**Crystals that contain carbon: band gaps**

Calculations with PBE0 in VASP 6.6.1 give the band gaps of the 7 crystals that contain carbon listed here. Before these calculations, the structures were relaxed with a different method, PBE. The mean atomic mass follows from the formula alone and does not come from the calculations.

\begin{tabular}{lrrr}
\hline
crystal & structure & band gap (eV) & mean atomic mass (u) \\
\hline
SiC & P3m1 & 3.43 & 20 \\
TiSiC2 & P6\_3mc & 2.73 & 25 \\
GeC & wurtzite & 3.93 & 42 \\
HfSiC2 & P6\_3mc & 2.52 & 58 \\
SnC & wurtzite & 2.30 & 65 \\
SnC & P6\_3mc & 2.20 & 65 \\
BaCd2SeC & P3m1 & 1.23 & 91 \\
\hline
\end{tabular}

- As a rule, a larger band gap goes with a lower mean atomic mass, though the pattern is not strict.
- The trend does not hold everywhere. Compared with SiC, GeC has a larger band gap (3.93 eV against 3.43 eV), but its mean atomic mass is higher (42 u against 20 u).
- The largest band gap in the table belongs to GeC (3.93 eV), the smallest to BaCd2SeC (1.23 eV).